Crystals of two elements, calculated band gap and effective electron mass

The table lists band gap and effective electron mass for 10 crystals of two elements, calculated with r2SCAN in Quantum ESPRESSO. The crystal structures were relaxed beforehand with r2SCAN+D3(BJ).

```
crystal,structure,band gap (eV),electron mass (mₑ)
SiH,P-3m1,2.19,0.298
HBr,Cmc2_1,5.13,0.380
HCl,Cmc2_1,6.37,0.460
BeBr2,Ibam,5.85,0.550
WS2,P6_3/mmc,1.11,0.561
BeCl2,Ibam,7.14,0.617
MoS2,P6_3/mmc,1.01,0.629
SiBr4,P2_1/c,4.50,0.690
BeI2,Ibam,4.62,0.877
HfCl4,P2/c,4.17,2.876
```

The largest effective electron mass belongs to HfCl4 (2.876 mₑ), the smallest to SiH (0.298 mₑ). Between the band gap and the effective electron mass of these crystals no clear connection appears. Split by whether they contain chlorine, the crystals give mean effective electron mass values of 1.318 mₑ (3 crystals) and 0.569 mₑ (the rest). BeCl2 0.617 mₑ, BeBr2 0.550 mₑ, BeI2 0.877 mₑ: only one element changes, down the group, and the effective electron mass does not move in one direction.